The values in the table are computed ones: the maximum shift of a host atom, outward shift of the neighbours and defect formation energy of 8 point defects in crystals that contain zinc, from PBEsol runs in VASP.

```
crystal   crystal structure                                      defect  max. shift of a host atom (Å)  mean outward shift of neighbours (Å)  defect formation energy (eV)
ZnSiO3                  R32         Zn-on-Si antisite, cell of 40 atoms                            0.3                                  0.19                          6.20
ZnAlInO4               Imma         Zn-on-Al antisite, cell of 28 atoms                            0.1                                  0.12                          5.59
MgZn4O5                 R3m  Zn vacancy (site 4 of 4), cell of 29 atoms                            0.2                                  0.22                          5.55
ZnTe               wurtzite         Zn-on-Te antisite, cell of 36 atoms                            0.1                                 −0.09                          4.27
ZnGa2O4              spinel         Zn-on-Ga antisite, cell of 28 atoms                            0.1                                  0.05                          2.96
NaZnAs               P4/nmm         As-on-Na antisite, cell of 24 atoms                            0.1                                 −0.02                          2.16
ZnWO4                  P2/c          W-on-Zn antisite, cell of 24 atoms                            0.1                                 −0.09                          1.98
V2ZnO6                   C2          V-on-Zn antisite, cell of 36 atoms                            0.4                                 −0.16                         −1.88
```

If you compare two crystals from the table, the one with the larger outward shift of the neighbours usually also has the higher defect formation energy. Compare the As-on-Na antisite in NaZnAs with the Zn-on-Te antisite in ZnTe. Although the As-on-Na antisite in NaZnAs has a larger outward shift of the neighbours (−0.02 Å versus −0.09 Å), its defect formation energy is lower (2.16 eV versus 4.27 eV). The highest defect formation energy belongs to the Zn-on-Si antisite in ZnSiO3 (6.20 eV), the lowest defect formation energy to the V-on-Zn antisite in V2ZnO6 (−1.88 eV).